**Calculated band gaps of crystals that contain aluminium**

For 7 crystals that contain aluminium we collect here the band gaps, obtained from calculations with G0W0@PBEsol in VASP 6.6.1. The geometries used here come from an earlier relaxation with PBEsol. The mean atomic mass is not a result of the calculations. It follows directly from the chemical formula.

```
crystal             mean atomic mass (u)  band gap (eV)
ScAlN2 (P3m1)                         25          4.281
Al2SbP (R3m)                          52          1.101
Al2GaSbAs2 (Imm2)                     66          1.558
BaHfAl2O6 (P4/mmm)                    47          3.596
Al2Ga2SbAs3 (Fmm2)                    67          1.164
AlGa3P4 (P-4m2)                       45          2.105
Al2SeS (Pmn2_1)                       41          2.680
```

- Of the crystals in the table, ScAlN2 has the largest band gap, at 4.281 eV, and Al2SbP the smallest, at 1.101 eV.
- The band gap and the mean atomic mass broadly run against each other: where the band gap is larger, the mean atomic mass is usually lower.
- A counterexample is provided by Al2GaSbAs2 and Al2SbP. With a band gap of 1.558 eV, Al2GaSbAs2 lies above Al2SbP at 1.101 eV, but its mean atomic mass, at 66 u, is higher than the 52 u found for Al2SbP.
- Averaged over the 3 crystals that contain antimony, the band gap is 1.274 eV, compared with 3.165 eV for the remaining ones.

Not every crystal considered here need be one that can be made. Some exist only on paper, and calculations of this kind cannot settle the question.